Table of volume per atom, density and formation energy for crystals that contain cadmium

Calculations with PET-OMat-S in UPET give the volume per atom, density and formation energy listed below for 17 crystals that contain cadmium.

```
crystal,volume per atom (Å³),density (g/cm³),formation energy (eV/atom)
Sc3Ta3Cd2 (P-4m2),20.242,9.26,0.150
In2CdS4 (Aem2),27.105,4.12,-0.588
HfCdSbN (P3m1),25.133,7.05,-0.012
CdNiAg3Se4 (P-43m),25.339,5.90,-0.060
CsNaCd8Bi6 (Pmmm),33.671,7.12,-0.059
CdPt3 (Cu3Au type),16.478,17.58,-0.180
Zn2CdTe3 (I-4m2),31.694,5.47,-0.463
Zn2Cd2Hg2Se3S3 (Pc),26.131,5.77,-0.487
Cd5SeS4 (I-4m2),26.868,4.75,-0.640
CdCo3N (Pm-3m),11.425,8.81,0.001
Cd2Sn2TeS3 (Pmmm),24.891,5.72,-0.374
ZnCd3Se4 (P3m1),28.315,5.27,-0.627
CdTe (P6_3/mmc),34.674,5.75,-0.328
Cd5Hg3Te8 (Pm),36.608,6.19,-0.345
MnCdS2 (R3m),24.096,3.99,-0.595
CdHgTeS (Pmm2),31.392,6.25,-0.316
MgCd3Ge2 (Pn-3m),23.627,5.94,0.022
```

On the whole, a higher density goes together with a higher formation energy in this table. One exception concerns CdPt3 and MgCd3Ge2. The density is higher for CdPt3 (17.58 g/cm³) than for MgCd3Ge2 (5.94 g/cm³), while the formation energy of CdPt3, at −0.180 eV/atom, is lower than that of MgCd3Ge2, at 0.022 eV/atom.